Crystals of space group P2/m that contain nickel: mean nearest-neighbour distance, density and formation energy

Logged here are 13 crystals of space group P2/m that contain nickel with their mean nearest-neighbour distance, density and formation energy, computed at the PET-OMat-S level using UPET. The mean atomic mass given in the table is simply taken from the formula of each crystal. These results do not establish that each crystal can be made. Some have only ever been proposed on paper.

```
crystal	mean nearest-neighbour distance (Å)	mean atomic mass (u)	density (g/cm³)	formation energy (eV/atom)
Ni2Pt	2.550	104	13.755	-0.06
In2NiAu	2.699	121	9.916	-0.16
CoNi	2.466	59	9.044	0.00
FeNi3	2.459	58	8.751	-0.04
Ni2CuAgSn4	2.605	95	8.193	-0.11
NiPdTe4	2.628	113	7.751	-0.29
Al2NiCu	2.552	44	5.635	-0.27
Ti3TaAl6Ni2	2.582	50	5.581	-0.43
Al8Cd2NiPt	2.491	58	5.153	-0.24
Li2HfNiS4	2.402	47	4.601	-1.14
CrNiB8	1.796	20	4.442	-0.12
Li2ZrNiS4	2.402	37	3.521	-1.13
Li2TiNiS4	2.374	31	3.238	-1.05
```

Where the density is higher, the formation energy is mostly higher as well, though not in every case. Compare NiPdTe4 and CrNiB8. Although NiPdTe4 has the higher density (7.751 g/cm³, with 4.442 g/cm³ for CrNiB8), its formation energy is lower, at -0.29 eV/atom against -0.12 eV/atom. Li2TiNiS4 -1.05 eV/atom, Li2ZrNiS4 -1.13 eV/atom, Li2HfNiS4 -1.14 eV/atom: here one element moves down its group whilst the others stay fixed, and each step brings a fall in formation energy.